Outward shift of the neighbours, maximum shift of a host atom and maximum gap near the Fermi level: results for strontium vacancies

Calculations with r2SCAN in VASP 6.6.1 gave outward shift of the neighbours, maximum shift of a host atom and maximum gap near the Fermi level for 9 strontium vacancies, as tabulated below.

| crystal | crystal structure | defect | mean outward shift of neighbours (Å) | max. shift of a host atom (Å) | max. gap near the Fermi level (eV) |
|---|---|---|---|---|---|
| SrF2 | fluorite | Sr vacancy, cell of 23 atoms | 0.2 | 0.158 | 7.6 |
| SrTiO3 | cubic perovskite | Sr vacancy, cell of 39 atoms | 0.1 | 0.079 | 2.4 |
| BaSr7Ti8O24 | Pm-3m | Sr vacancy (site 3 of 3), cell of 39 atoms | 0.1 | 0.075 | 2.4 |
| SrH2 | fluorite | Sr vacancy, cell of 23 atoms | 0.3 | 0.328 | 1.6 |
| SrZrN2 | R-3m | Sr vacancy, cell of 51 atoms | 0.1 | 0.153 | 1.0 |
| SrCaAsI | Pmm2 | Sr vacancy, cell of 31 atoms | −0.9 | 2.002 | 0.9 |
| Sr2Si | Pnma | Sr vacancy (3-fold site), cell of 23 atoms | 0.2 | 0.362 | 0.8 |
| Sr2MnO4 | I4/mmm | Sr vacancy, cell of 27 atoms | 0.1 | 0.212 | 0.8 |
| Sr6GaN5 | P6_3/mcm | Sr vacancy, cell of 23 atoms | 0.2 | 0.429 | 0.5 |

Maximum gap near the Fermi level generally runs against maximum shift of a host atom: crystals whose maximum shift of a host atom is larger mostly have a smaller maximum gap near the Fermi level. The Sr vacancy in SrF2 and the Sr vacancy in SrTiO3 run against this tendency. The Sr vacancy in SrF2 has the larger maximum shift of a host atom, 0.158 Å against 0.079 Å, yet its maximum gap near the Fermi level is larger: 7.6 eV against 2.4 eV. Of all entries, the Sr vacancy in SrF2 shows the largest maximum gap near the Fermi level and the Sr vacancy in Sr6GaN5 the smallest: 7.6 eV against 0.5 eV.